### Table of maximum shift of a host atom, gap between filled and empty levels and maximum atomic spin moment for point defects in crystals that contain chromium

The following table holds the maximum shift of a host atom, gap between filled and empty levels and maximum atomic spin moment of 6 point defects in crystals that contain chromium. Each value was obtained from a rev-vdW-DF2 calculation in VASP.

```
crystal,crystal structure,defect,max. shift of a host atom (Å),gap between filled and empty levels (eV),max. spin moment of an atom (μB)
CrSiTe3,R-3,"C interstitial, cell of 31 atoms",0.6,0.2,3.029
CrSe2,P6_3/mmc,"B interstitial, +1% biaxial strain in the (0001) plane, cell of 25 atoms",0.3,0.2,0.598
CrBr3,R-3,"Cr vacancy, cell of 31 atoms",0.2,0.1,2.868
CrCl3,P3_212,"Cl vacancy (site 2 of 3), cell of 23 atoms",0.2,0.4,3.188
CrBrO,Pmmn,"O vacancy, cell of 23 atoms",0.1,0.4,2.863
CrClO,Pmmn,"O vacancy, cell of 23 atoms",0.1,0.5,2.853
```

The maximum shift of a host atom and the gap between filled and empty levels broadly run in opposite directions. Compare the C interstitial in CrSiTe3 with the Cr vacancy in CrBr3. The maximum shift of a host atom is 0.6 Å for the C interstitial in CrSiTe3 and 0.2 Å for the Cr vacancy in CrBr3. The gap between filled and empty levels, however, is 0.2 eV for the C interstitial in CrSiTe3 and 0.1 eV for the Cr vacancy in CrBr3, so it is larger for the C interstitial in CrSiTe3.